# Table of substitution energy and change in volume per atom for point defects in crystals that contain gallium

This table gives substitution energy and change in volume per atom for 13 point defects in crystals that contain gallium, all values calculated with PBEsol in GPAW.

| crystal | crystal structure | defect | substitution energy (eV) | change in volume (%) |
|---|---|---|---|---|
| Al2Ga3As5 | Cm | C-doped, cell of 30 atoms | 2.26 | -4.22 |
| Ga2TeS2 | I4_1md | Cd-doped, cell of 30 atoms | 1.25 | 1.44 |
| GaIn3S6 | R3 | Ge-doped, cell of 30 atoms | 1.18 | -0.74 |
| AlGa2As3 | Imm2 | Bi-doped, +0.75% biaxial strain in the (001) plane, cell of 30 atoms | 1.08 | 1.38 |
| Ga2CuAgSe4 | I-4 | Pd-doped, cell of 32 atoms | 0.82 | 0.80 |
| GaAlAs2 | P3m1 | Mg-doped, cell of 36 atoms | 0.72 | 0.78 |
| GaAlSb2 | P-4m2 | Bi-doped, cell of 32 atoms | 0.43 | 0.59 |
| Ga2Cu | P4/mmm | Si-doped, cell of 24 atoms | 0.41 | -0.30 |
| YGa2 | P6/mmm | Al-doped, cell of 24 atoms | 0.37 | 0.23 |
| BaGa2H2 | P-3m1 | Al-doped, cell of 30 atoms | 0.25 | 0.38 |
| LiGa2Pt | Heusler | Mg-doped, cell of 32 atoms | -0.15 | 0.75 |
| Ga2InAs3 | Pmm2 | Al-doped, cell of 24 atoms | -0.23 | -0.29 |
| GaIr | CsCl type | Al-doped, cell of 32 atoms | -0.89 | -0.15 |

Substitution energy and change in volume per atom are not clearly related in these crystals. The highest substitution energy, 2.26 eV, belongs to C-doped Al2Ga3As5, the lowest, -0.89 eV, to Al-doped GaIr. All defects are neutral. Their energies are given for atoms exchanged with the pure elements.